**Calculated Fermi velocity and density of states near the Fermi level for elemental crystals**

Let's start with the table. It has 11 elemental crystals, and the Fermi velocity and density of states near the Fermi level for each come from calculations with PBEsol in FLEUR MaX-R8.1. Before these calculations, the crystal structures had already been relaxed with LDA.

| crystal | structure | mean Fermi velocity (×10⁵ m/s) | DOS within 0.2 eV of the Fermi level (states/eV per atom) |
|---|---|---|---|
| Cu | fcc | 10.980 | 0.292 |
| In | hcp | 14.386 | 0.448 |
| Mo | bcc | 8.212 | 0.607 |
| Ir | fcc | 8.158 | 0.880 |
| Fe | bcc | 4.363 | 0.921 |
| Ti | hcp | 2.654 | 1.019 |
| Ta | bcc | 6.280 | 1.278 |
| Ni | fcc | 2.989 | 1.565 |
| Pt | fcc | 4.525 | 1.704 |
| Ti | bcc | 3.245 | 2.006 |
| Sm | hcp | 0.685 | 7.721 |

Now compare density of states near the Fermi level with Fermi velocity: crystals with a higher density of states near the Fermi level mostly have a lower Fermi velocity. Against the trend, Pt has a higher density of states near the Fermi level than Ti (hcp), 1.704 states/eV per atom against 1.019 states/eV per atom, and a Fermi velocity that is higher, 4.525 ×10⁵ m/s against 2.654 ×10⁵ m/s. Likewise for Ta and Fe: Ta comes with the higher density of states near the Fermi level (1.278 states/eV per atom versus 0.921 states/eV per atom), and still the Fermi velocity of Ta is higher than that of Fe, 6.280 ×10⁵ m/s as opposed to 4.363 ×10⁵ m/s.